### Calculated density of states near the Fermi level and volume per atom for crystals that contain mercury

For 9 crystals that contain mercury, the density of states near the Fermi level and volume per atom were calculated with PBE+D3(BJ) using the unnamed code, and the results are collected in the table below. The mean atomic mass listed here requires no calculation beyond averaging the atomic masses in the formula.

```
crystal    structure  mean atomic mass (u)  DOS within 0.2 eV of the Fermi level (states/eV per atom)  volume per atom (Å³)
Mg2CuHgO4        R3m                    47                                                        0.2                  10.6
Mg2HgGeO4        R3m                    48                                                        0.3                  12.5
CaHgH3F         Amm2                    44                                                        0.1                  14.5
Mg2HgSnO4        R3m                    54                                                        0.0                  14.8
HgPtSb3         I4mm                   152                                                        0.5                  23.0
HgSe       NiAs type                   140                                                        0.3                  23.7
Hg2AsCl          R3m                   128                                                        0.2                  30.4
Hg2AsBr          R3m                   139                                                        0.1                  31.8
Hg2AsI           R3m                   151                                                        0.1                  33.8
```

The mean atomic mass and the volume per atom broadly rise together: entries whose mean atomic mass is higher mostly have a volume per atom that is larger too. One departure from the trend involves HgPtSb3 and Hg2AsBr. The mean atomic mass is 152 u for HgPtSb3 and 139 u for Hg2AsBr, whereas the volume per atom is 23.0 Å³ and 31.8 Å³ respectively, so the volume per atom of HgPtSb3 is smaller despite its higher mean atomic mass. The volumes per atom of HgPtSb3 and Hg2AsI, at 23.0 Å³ and 33.8 Å³, are well apart, even though their mean atomic masses are nearly equal at 152 u and 151 u. The volume per atom increases steadily through the series Hg2AsCl 30.4 Å³, Hg2AsBr 31.8 Å³, Hg2AsI 33.8 Å³, which differs only in one element taken from successive rows of the same group. Of the crystals listed, Hg2AsI has the largest volume per atom, at 33.8 Å³, and Mg2CuHgO4 the smallest volume per atom, at 10.6 Å³.

Some of the crystals considered exist only on paper, and calculations of this type give no indication of whether all of them can be made.